## Mean nearest-neighbour distance, density of states near the Fermi level and density for a set of crystals of space group P3m1 that contain sulfur

For 7 crystals of space group P3m1 that contain sulfur, mean nearest-neighbour distance, density of states near the Fermi level and density were calculated with VASP 6.6.1 at the rev-vdW-DF2 level, and the results are collected below.

| crystal | mean nearest-neighbour distance (Å) | DOS within 0.2 eV of the Fermi level (states/eV per atom) | density (g/cm³) |
|---|---|---|---|
| TaCrSe2S2 | 2.4358 | 0.5 | 6.62 |
| TiPbSe2S2 | 2.6147 | 0.3 | 5.68 |
| TaReSe2S2 | 2.4779 | 0.8 | 8.27 |
| CrSbS3 | 2.4143 | 0.4 | 3.98 |
| HfTaSnS6 | 2.5337 | 0.3 | 5.80 |
| Nb2TeSe2S | 2.5972 | 1.1 | 6.20 |
| Pt3Se5S | 2.5155 | 0.2 | 9.32 |

Here, mean nearest-neighbour distance seems unrelated to density. At 9.32 g/cm³, the density of Pt3Se5S is the highest in the set, while CrSbS3 comes lowest with 3.98 g/cm³.